This table collects formation energy, Debye temperature and bulk modulus for 15 crystals of three elements, all obtained from PET-OMat-S calculations in UPET 0.3.1.

```json
[
  {"crystal": "MnNi2Pt", "structure": "Cmmm", "formation energy (eV/atom)": -0.163, "elastic Debye temperature (K)": 376.85, "bulk modulus (GPa)": 186.0},
  {"crystal": "Ni6Si5Ge", "structure": "Pmm2", "formation energy (eV/atom)": -0.401, "elastic Debye temperature (K)": 413.04, "bulk modulus (GPa)": 167.6},
  {"crystal": "TiTa2Co9", "structure": "P4/mmm", "formation energy (eV/atom)": -0.250, "elastic Debye temperature (K)": 461.74, "bulk modulus (GPa)": 216.9},
  {"crystal": "W3Mo5N8", "structure": "C2/m", "formation energy (eV/atom)": -0.410, "elastic Debye temperature (K)": 660.68, "bulk modulus (GPa)": 349.6},
  {"crystal": "Mn2TeS", "structure": "R-3m", "formation energy (eV/atom)": -0.275, "elastic Debye temperature (K)": 296.18, "bulk modulus (GPa)": 50.9},
  {"crystal": "Ta3NbMo4", "structure": "P4/mmm", "formation energy (eV/atom)": -0.158, "elastic Debye temperature (K)": 282.38, "bulk modulus (GPa)": 219.5},
  {"crystal": "Al5Sb4P", "structure": "Imm2", "formation energy (eV/atom)": -0.215, "elastic Debye temperature (K)": 307.22, "bulk modulus (GPa)": 53.1},
  {"crystal": "In3Au12Sb", "structure": "Fmm2", "formation energy (eV/atom)": -0.100, "elastic Debye temperature (K)": 116.25, "bulk modulus (GPa)": 107.5},
  {"crystal": "TiTaCo2", "structure": "P4/mmm", "formation energy (eV/atom)": -0.280, "elastic Debye temperature (K)": 337.45, "bulk modulus (GPa)": 189.9},
  {"crystal": "Sn3PbS4", "structure": "Pm-3m", "formation energy (eV/atom)": -0.452, "elastic Debye temperature (K)": 241.02, "bulk modulus (GPa)": 54.9},
  {"crystal": "GaIrRe6", "structure": "P4/mmm", "formation energy (eV/atom)": 0.104, "elastic Debye temperature (K)": 256.97, "bulk modulus (GPa)": 290.9},
  {"crystal": "Ti2CuAg", "structure": "P4mm", "formation energy (eV/atom)": -0.087, "elastic Debye temperature (K)": 351.70, "bulk modulus (GPa)": 116.9},
  {"crystal": "TlCo3N", "structure": "Pm-3m", "formation energy (eV/atom)": 0.141, "elastic Debye temperature (K)": 381.75, "bulk modulus (GPa)": 181.2},
  {"crystal": "Ge4Sn3S7", "structure": "C2/m", "formation energy (eV/atom)": -0.289, "elastic Debye temperature (K)": 301.89, "bulk modulus (GPa)": 45.0},
  {"crystal": "NiCuRu", "structure": "P3m1", "formation energy (eV/atom)": 0.169, "elastic Debye temperature (K)": 436.03, "bulk modulus (GPa)": 198.0}
]
```

The formation energy ranges from -0.452 eV/atom for Sn3PbS4 to 0.169 eV/atom for NiCuRu. Sorting by bulk modulus gives no clear ordering of the formation energy. The 3 crystals that contain sulfur have a mean formation energy of -0.339 eV/atom. The others average -0.138 eV/atom.